The table below gives the densities of states near the Fermi level of 7 crystals of four elements, calculated with r2SCAN in the unnamed code. Before these calculations, the structures had been relaxed with PBEsol, which is not the method used for the values here. The mean atomic mass in the table is not a calculated result. It follows directly from the chemical formula.

```json
[
  {"crystal": "LaPt2SiGe", "structure": "Pmm2", "mean atomic mass (u)": 126, "DOS within 0.2 eV of the Fermi level (states/eV per atom)": 0.483},
  {"crystal": "Ta2Nb3CN4", "structure": "Amm2", "mean atomic mass (u)": 71, "DOS within 0.2 eV of the Fermi level (states/eV per atom)": 0.313},
  {"crystal": "Sr2NbRuO6", "structure": "I4/m", "mean atomic mass (u)": 47, "DOS within 0.2 eV of the Fermi level (states/eV per atom)": 0.295},
  {"crystal": "CaZnGaPt", "structure": "R3m", "mean atomic mass (u)": 93, "DOS within 0.2 eV of the Fermi level (states/eV per atom)": 0.441},
  {"crystal": "Ti3NbCN3", "structure": "R3m", "mean atomic mass (u)": 36, "DOS within 0.2 eV of the Fermi level (states/eV per atom)": 0.363},
  {"crystal": "PdPtSiGe", "structure": "Pm", "mean atomic mass (u)": 101, "DOS within 0.2 eV of the Fermi level (states/eV per atom)": 0.231},
  {"crystal": "CdCoPb2O4", "structure": "P4/mmm", "mean atomic mass (u)": 81, "DOS within 0.2 eV of the Fermi level (states/eV per atom)": 0.537}
]
```

In this table there is no clear relation between density of states near the Fermi level and mean atomic mass. If we sort the table by density of states near the Fermi level, CdCoPb2O4 comes out on top with 0.537 states/eV per atom and PdPtSiGe at the bottom with 0.231 states/eV per atom. Averaged over the 3 crystals that contain niobium, the density of states near the Fermi level is 0.324 states/eV per atom, compared with 0.423 states/eV per atom for the remaining ones.